We calculated the formation energies of 8 crystals of space group P4mm. The method was PBE, and the runs were done in GPAW. The mean atomic mass is not a calculated result. It follows directly from the formula.

| crystal | mean atomic mass (u) | formation energy (eV/atom) |
|---|---|---|
| InAu9SnSb | 177 | -0.03 |
| Ti7Al4Cu3 | 45 | -0.27 |
| NbCrW2P2 | 96 | -0.27 |
| LaMoN3 | 55 | -0.86 |
| Ba2CoNiSe4 | 89 | -1.08 |
| Ba2Zr2N3F3 | 56 | -2.15 |
| LaY7H8O8 | 37 | -2.27 |
| BaTi2SnO6 | 45 | -2.64 |

In the table, InAu9SnSb has the highest formation energy. That value is -0.03 eV/atom. At the other end sits BaTi2SnO6, with -2.64 eV/atom. Put the formation energy next to the mean atomic mass. Where the formation energy is higher, the mean atomic mass is mostly higher as well. Ti7Al4Cu3 and Ba2CoNiSe4 break the pattern. The formation energy of Ti7Al4Cu3 is higher: -0.27 eV/atom against -1.08 eV/atom. But its mean atomic mass is lower: 45 u against 89 u.

A word of caution. Some of these crystals exist only on paper. Calculations of this kind cannot tell whether they can be made.